Set: 10 point defects in crystals that contain oxygen. Quantities: maximum atomic spin moment, maximum gap near the Fermi level and outward shift of the neighbours. Source: PBE calculations in the unnamed plane-wave code.

```
crystal,crystal structure,defect,max. spin moment of an atom (μB),max. gap near the Fermi level (eV),mean outward shift of neighbours (Å)
YAlO3,Pnma,"Al vacancy, cell of 39 atoms",0.31,5.595,0.150
HfGeO4,I4_1/a,"Ge vacancy, cell of 23 atoms",0.65,3.416,0.186
ZnSiO3,R-3,"Zn-on-Si antisite, cell of 40 atoms",0.21,3.126,0.182
V2ZnO6,C2,"Zn-on-V antisite, cell of 36 atoms",0.74,1.932,0.280
Si3GeSn4O16,Imm2,"Sn vacancy (site 3 of 4), cell of 23 atoms",0.47,1.620,0.067
Na6CuAuO4,Cmmm,"Na vacancy (site 3 of 4), cell of 47 atoms",0.13,1.599,0.151
GeSnO4,Cmmm,"Sn vacancy, cell of 23 atoms",0.67,0.662,0.059
FeH4Cl2O2,C2/m,"Fe vacancy, cell of 35 atoms",3.61,0.553,0.111
Mn2NiO3,P-3m1,"Mn-on-Ni antisite, cell of 48 atoms",4.01,0.537,0.029
MnAlO3,P-1,"Al vacancy, cell of 29 atoms",3.01,0.450,0.206
```

A larger maximum atomic spin moment usually goes with a smaller maximum gap near the Fermi level in this table. The Ge vacancy in HfGeO4 goes against this. Its maximum atomic spin moment is larger than that of the Na vacancy in Na6CuAuO4 (0.65 μB against 0.13 μB). Yet its maximum gap near the Fermi level is larger (3.416 eV against 1.599 eV).